### Crystals of space group Fm-3m: computed net spin moment per atom and band gap

For 11 crystals of space group Fm-3m, the net spin moment per atom and band gap given here come from PBEsol calculations run in CP2K. Structures used here come from an earlier relaxation with HSE06. Mean atomic masses are taken from the formulas, not from the calculations. With PBEsol, calculated band gaps usually fall short of measured ones.

| crystal | net moment per atom (μB) | band gap (eV) | mean atomic mass (u) |
|---|---|---|---|
| SrMnF6 | 0.375 | 2.7 | 32 |
| Ba2AlRuO6 | 0.272 | 0.0 | 50 |
| Sr2ScRuO6 | 0.232 | 0.0 | 42 |
| MnZnF6 | 0.375 | 1.6 | 29 |
| Ba2ScRuO6 | 0.260 | 0.0 | 52 |
| Ba2TlRuO6 | 0.000 | 0.0 | 68 |
| CaMnF6 | 0.375 | 2.6 | 26 |
| Ba2RuBO6 | 0.223 | 0.0 | 48 |
| MgMnF6 | 0.375 | 2.1 | 24 |
| BaMnF6 | 0.375 | 2.7 | 38 |
| Ca2AlRuO6 | 0.214 | 0.0 | 30 |

Where the band gap is larger, the net spin moment per atom is mostly larger too.